### The maximum shift of a host atom and outward shift of the neighbours of hydrogen vacancies

Calculations with MACE-MPA-0 in MACE 0.3.16 give the maximum shift of a host atom and outward shift of the neighbours of the 8 hydrogen vacancies listed below.

```
crystal   crystal structure                                      defect  max. shift of a host atom (Å)  mean outward shift of neighbours (Å)
Mg3H3N                Pm-3m                 H vacancy, cell of 55 atoms                          0.179                                  0.18
KH                rock salt                 H vacancy, cell of 31 atoms                          0.150                                  0.15
MgH2                 rutile                 H vacancy, cell of 47 atoms                          0.083                                  0.07
Mg2FeH6               Fm-3m                 H vacancy, cell of 35 atoms                          0.058                                  0.02
BaSrH4               P4/mmm                 H vacancy, cell of 23 atoms                          0.227                                 −0.03
AlFe3H                Pm-3m                 H vacancy, cell of 39 atoms                          0.040                                 −0.04
ZrP2H2O6                  –          H vacancy, sheet, cell of 32 atoms                          0.074                                 −0.07
La2H5              I4_1/amd  H vacancy (12-fold site), cell of 27 atoms                          2.328                                 −0.20
```

The H vacancy in La2H5 has the largest maximum shift of a host atom in the table, 2.328 Å, and the H vacancy in AlFe3H has the smallest, at 0.040 Å. The outward shift of the neighbours does not follow the maximum shift of a host atom in any clear way within this set.